### Films that contain tellurium: density of states near the Fermi level and work function

The table below lists the density of states near the Fermi level and work function of 6 films that contain tellurium, all calculated with PW91 in SIESTA. The crystal structures were relaxed beforehand with PBEsol, not with the method used for these values.

| crystal | crystal structure | film | DOS within 0.2 eV of the Fermi level (states/eV per atom) | work function (eV) |
|---|---|---|---|---|
| GeSb2Te4(10-11) | R-3m | 7.3 Å | 0.507 | 4.551 |
| PtTe(10-11) | R-3m | 13.5 Å | 0.542 | 4.674 |
| Nb3Te4(0001) | P6_3/m | 9.0 Å | 0.945 | 4.258 |
| MnPdTe2(11-20) | P-3m1 | 8.3 Å | 0.469 | 4.644 |
| Fe2TeSe(11-20) | P-6m2 | 5.8 Å | 1.013 | 4.507 |
| PtTeSe(11-20) | P3m1 | 5.9 Å | 0.314 | 5.103 |

- There is a general tendency for the density of states near the Fermi level to be lower when the work function is larger, but it is a tendency, not a strict rule.
- PtTe(10-11) and GeSb2Te4(10-11) go against the trend. The work function is larger for PtTe(10-11) (4.674 eV versus 4.551 eV), but the density of states near the Fermi level of PtTe(10-11) (0.542 states/eV per atom) is higher than that of GeSb2Te4(10-11) (0.507 states/eV per atom).
- If you sort by work function, PtTeSe(11-20) comes out on top with 5.103 eV and Nb3Te4(0001) at the bottom with 4.258 eV.